These 7 crystals that contain cadmium are listed with their band gaps, which we calculated with PBE in CP2K 2026.2. We used structures already relaxed with PBEsol and did not relax them again. Unlike the other columns, the mean atomic mass is fixed by the formula rather than calculated.

```
crystal        structure  band gap (eV)  mean atomic mass (u)
Mg3CdO4               Pm            1.7                  31.2
ZnCdGeSnO6            R3            1.5                  46.5
Mg3Cd4HgSe4S4       P3m1            1.2                  73.0
Ca2Cd6SiGe          P4mm            0.0                  85.5
CdPbSeS              R3m            1.0                 107.7
Al2Cd3Pt3           Pmm2            0.0                 122.1
Cd2Hg2TeSe3         P3m1            0.0                 123.8
```

Mean atomic mass and band gap roughly move against each other: where the mean atomic mass is higher, the band gap is mostly smaller. Take CdPbSeS and Ca2Cd6SiGe: the mean atomic mass is higher for CdPbSeS (107.7 u against 85.5 u), but the band gap is larger (1.0 eV against 0.0 eV). Keep in mind that PBE usually gives band gaps below the measured ones. Calculations of this kind cannot show whether each of these crystals can be made, and some of them exist only on paper.